# Band gap and electron affinity of films that contain antimony

Calculated with HSE06@PBE in GPAW 26.7.0: band gap and electron affinity of 9 films that contain antimony. These calculations used structures already relaxed with PBE.

```
crystal               crystal structure                     film  band gap (eV)  electron affinity (eV)
In3SbAs2(110)                         –  13 Å, Sb at the surface          0.690                    4.14
LiSbSe2(010)                         Cm                    8.6 Å          0.821                    4.40
Al5Ga5In5Sb6As9(010)                  –  10 Å, Sb at the surface          0.865                    3.83
MgSiSb2(010)                     Pna2_1                    9.0 Å          1.308                    3.93
AlInSbAs(110)                    P222_1                   13.1 Å          1.312                    3.86
BiSbSe3(100)                       Pnma                    5.8 Å          1.454                    4.28
AlSb(10-10)                    wurtzite                   11.4 Å          1.598                    3.55
Al2SbP(010)                          Cm                    4.1 Å          2.391                    3.46
PbSbAsO6(11-20)                    P312                    5.2 Å          4.402                    3.63
```

PbSbAsO6(11-20) has the largest band gap in the table, 4.402 eV. In3SbAs2(110) has the smallest, 0.690 eV. Sorting by electron affinity brings out an inverse trend. A larger electron affinity generally means a smaller band gap. BiSbSe3(100) and Al5Ga5In5Sb6As9(010) go against this. BiSbSe3(100) has the larger electron affinity (4.28 eV against 3.83 eV), yet its band gap is larger: 1.454 eV against 0.865 eV. Split the table into the 3 crystals that contain indium and the rest. The mean band gap is 0.956 eV in the first group and 1.996 eV in the second.